## Calculated density of states near the Fermi level and Fermi velocity for crystals that contain nitrogen

We consider 8 crystals that contain nitrogen. Their density of states near the Fermi level and Fermi velocity were computed in VASP at the revTPSS level and are listed below. The mean atomic mass depends only on the formula. It is therefore not an outcome of the calculations.

```json
[
  {"crystal": "CrN", "structure": "rock salt", "DOS within 0.2 eV of the Fermi level (states/eV per atom)": 0.9, "mean atomic mass (u)": 33.00, "mean Fermi velocity (×10⁵ m/s)": 2.3},
  {"crystal": "NbN", "structure": "zinc blende", "DOS within 0.2 eV of the Fermi level (states/eV per atom)": 0.7, "mean atomic mass (u)": 53.46, "mean Fermi velocity (×10⁵ m/s)": 3.6},
  {"crystal": "NbN", "structure": "wurtzite", "DOS within 0.2 eV of the Fermi level (states/eV per atom)": 0.3, "mean atomic mass (u)": 53.46, "mean Fermi velocity (×10⁵ m/s)": 2.9},
  {"crystal": "NbMoN2", "structure": "Pmm2", "DOS within 0.2 eV of the Fermi level (states/eV per atom)": 0.4, "mean atomic mass (u)": 54.22, "mean Fermi velocity (×10⁵ m/s)": 4.6},
  {"crystal": "NbRuN2", "structure": "P4/mmm", "DOS within 0.2 eV of the Fermi level (states/eV per atom)": 0.5, "mean atomic mass (u)": 55.50, "mean Fermi velocity (×10⁵ m/s)": 4.4},
  {"crystal": "ZrWN2", "structure": "P-6m2", "DOS within 0.2 eV of the Fermi level (states/eV per atom)": 0.2, "mean atomic mass (u)": 75.77, "mean Fermi velocity (×10⁵ m/s)": 2.9},
  {"crystal": "TaMoN2", "structure": "P-6m2", "DOS within 0.2 eV of the Fermi level (states/eV per atom)": 0.5, "mean atomic mass (u)": 76.23, "mean Fermi velocity (×10⁵ m/s)": 4.8},
  {"crystal": "HfN", "structure": "rock salt", "DOS within 0.2 eV of the Fermi level (states/eV per atom)": 0.3, "mean atomic mass (u)": 96.25, "mean Fermi velocity (×10⁵ m/s)": 10.9}
]
```

At the top of the range lies HfN, with a Fermi velocity of 10.9 ×10⁵ m/s. At the bottom lies CrN, with 2.3 ×10⁵ m/s. A trend is visible. Crystals with a higher mean atomic mass mostly show a higher Fermi velocity. Not every pair follows this. ZrWN2 has a mean atomic mass of 75.77 u, and NbMoN2 one of 54.22 u. The Fermi velocity of ZrWN2 is lower, however, at 2.9 ×10⁵ m/s compared with 4.6 ×10⁵ m/s.